Below are 10 point defects in crystals that contain tellurium. The columns give their density of states near the Fermi level and distance to the site's neighbours. These values come from PBE calculations in the unnamed code.

```
crystal     crystal structure                             defect  DOS within 0.4 eV of the Fermi level (states/eV per atom)  mean distance to neighbours (Å)
WMoTe4                      –  Cl-doped, sheet, cell of 36 atoms                                                      0.274                             2.48
In2Te2S                    Cm         Sn-doped, cell of 30 atoms                                                      0.187                             2.85
ReMoTe2S2                Imm2         In-doped, cell of 24 atoms                                                      0.415                             2.68
CdPbTe2                  R-3m                           14.3% Al                                                      0.164                             2.90
GaInTe2                P4/mmm                           12.5% Pb                                                      0.430                             3.14
K2SiPbTe4                C2/m                           16.7% Al                                                      0.488                             2.87
Sn4Te2SeS5                 Cm                              25% I                                                      0.192                             3.23
ZrTiTe2Se2                  –                       25% I, sheet                                                      0.460                             2.94
Hf2Te3S3                    –                    16.7% Se, sheet                                                      0.194                             2.77
AuGe2SbTe5               P3m1         As-doped, cell of 36 atoms                                                      0.505                             2.79
```

The density of states near the Fermi level ranges from 0.164 states/eV per atom to 0.505 states/eV per atom. The low end is CdPbTe2 with 14.3% Al. The high end is As-doped AuGe2SbTe5. The distance to the site's neighbours does not follow the density of states near the Fermi level in any clear way here. The 4 crystals that contain sulfur have a mean density of states near the Fermi level of 0.247 states/eV per atom. The remaining crystals average 0.387 states/eV per atom.